# Crystals that contain niobium: densities

We calculated densities for 8 crystals that contain niobium with PBE, using VASP, and put the results in the table below. Just to be clear, the mean atomic mass comes from the formula, not from the calculations.

| crystal | density (g/cm³) | mean atomic mass (u) |
|---|---|---|
| NbInO4 (Imm2) | 3.59 | 45 |
| TiNb3Si2C6 (P3m1) | 4.90 | 38 |
| LaNbO4 (P2_1/c) | 5.68 | 49 |
| TaNb3O8 (Cmmm) | 6.79 | 49 |
| Nb2VN3 (P-6m2) | 7.55 | 46 |
| NbW3O8 (P2/m) | 9.31 | 64 |
| TaNb2C3 (P-6m2) | 9.59 | 67 |
| NbWMoC3 (P-6m2) | 10.45 | 68 |

There's a general trend here: the higher the density, the higher the mean atomic mass, more or less. One exception is Nb2VN3 against LaNbO4: Nb2VN3 has the higher density (7.55 g/cm³ versus 5.68 g/cm³), but its mean atomic mass is lower, 46 u versus 49 u. Even though the atoms of LaNbO4 are heavier, it is the less dense of the two, because they take up more room: 14.41 Å³ per atom against 10.22 Å³ for Nb2VN3. The highest density in the table belongs to NbWMoC3, at 10.45 g/cm³, and the lowest to NbInO4, at 3.59 g/cm³.